**Lattice parameter a and density for a set of crystals of space group P-3m1 that contain copper**

For this report I calculated the lattice parameter a and density of 8 crystals of space group P-3m1 that contain copper, using AM05 in VASP 6.6.1, and the results are gathered in the table below. The mean atomic mass was not calculated but simply worked out from each formula.

| crystal | a (Å) | mean atomic mass (u) | density (g/cm³) |
|---|---|---|---|
| Sc3CoCu2 | 4.47 | 53.48 | 5.59 |
| In4Cu7Au | 4.39 | 91.76 | 10.10 |
| In4Cu7Pd | 4.34 | 84.21 | 9.49 |
| In4CoCu7 | 4.28 | 80.25 | 9.33 |
| LiLaCu2P2 | 4.01 | 55.81 | 5.93 |
| Li2LaYCu4P4 | 3.97 | 51.65 | 5.70 |
| LiYCu2P2 | 3.94 | 47.48 | 5.45 |
| AlInCu2O4 | 3.07 | 41.61 | 5.86 |

In most cases a larger lattice parameter a goes with a higher mean atomic mass. Sc3CoCu2 goes against this. Its lattice parameter a is larger than that of In4Cu7Pd (4.47 Å against 4.34 Å), yet its mean atomic mass is lower (53.48 u against 84.21 u).